### Results for crystals of two elements: degree of spin polarisation near the Fermi level, net spin moment per atom and elastic constant C12

The table lists the degree of spin polarisation near the Fermi level, net spin moment per atom and elastic constant C12 of 7 crystals of two elements, calculated with PBE in VASP 6.6.1. Note on the mass column: these values follow from the formulas and are not calculated results.

```
crystal             degree of spin polarisation (%)  net moment per atom (μB)  mean atomic mass (u)  C12 (GPa)
FeNi2 (I4/mmm)                                58.66                       1.3                 57.74       76.4
FeCo4 (I4/mmm)                                65.59                       1.8                 58.32       67.2
FeCu2 (fluorite)                              60.65                       1.0                 60.98      102.9
MnCu3 (Cu3Au type)                            58.04                       1.0                 61.39      106.9
Co3Rh (Cu3Au type)                            53.75                       1.5                 69.93      163.8
InFe3 (Cu3Au type)                            56.81                       1.8                 70.59      133.8
Ni2Pd (I4/mmm)                                77.01                       0.5                 74.60      112.0
```

No crystal in the table has an elastic constant C12 above that of Co3Rh, which is 163.8 GPa, and none has one below that of FeCo4, which is 67.2 GPa. There is a general trend in the table. When the elastic constant C12 is higher, the mean atomic mass is in most cases higher as well. Compare Co3Rh with Ni2Pd: the elastic constant C12 is higher for Co3Rh (163.8 GPa) than for Ni2Pd (112.0 GPa), while the mean atomic mass of Co3Rh (69.93 u) is lower than that of Ni2Pd (74.60 u). This is an exception to the tendency. Among the crystals, 4 contain iron. Their mean elastic constant C12 is 95.1 GPa, while the other crystals have a mean of 127.6 GPa.